**Computed lattice parameter a and density of crystals of space group P6_3mc that contain carbon**

We compute the lattice parameter a and density of 8 crystals of space group P6_3mc that contain carbon with PBE, using GPAW 26.7.0, and collect the results in the table. Measured volumes are usually a little smaller than those from PBE, and measured densities correspondingly a little higher. Such calculations cannot settle whether each crystal here can be made, and a few of them exist only on paper.

| crystal | a (Å) | density (g/cm³) |
|---|---|---|
| MoC | 3.53 | 7.5 |
| SiPbC2 | 3.42 | 7.5 |
| AlTlCO | 3.41 | 7.8 |
| HfSiC2 | 3.38 | 7.1 |
| SiSnC2 | 3.35 | 5.3 |
| AlInCO | 3.32 | 5.6 |
| AlGaCO | 3.15 | 4.7 |
| IrBC | 2.70 | 9.3 |

The table places IrBC at the top in density, with 9.3 g/cm³, and AlGaCO at the bottom, with 4.7 g/cm³. Across the table, the density gives no clear guide to the lattice parameter a. Splitting the table, we find a mean density of 6.0 g/cm³ for the 3 crystals that contain oxygen and of 7.3 g/cm³ for all others. Replacing the element by the next one down its group, as in AlGaCO 4.7 g/cm³, AlInCO 5.6 g/cm³, AlTlCO 7.8 g/cm³, increases the density each time.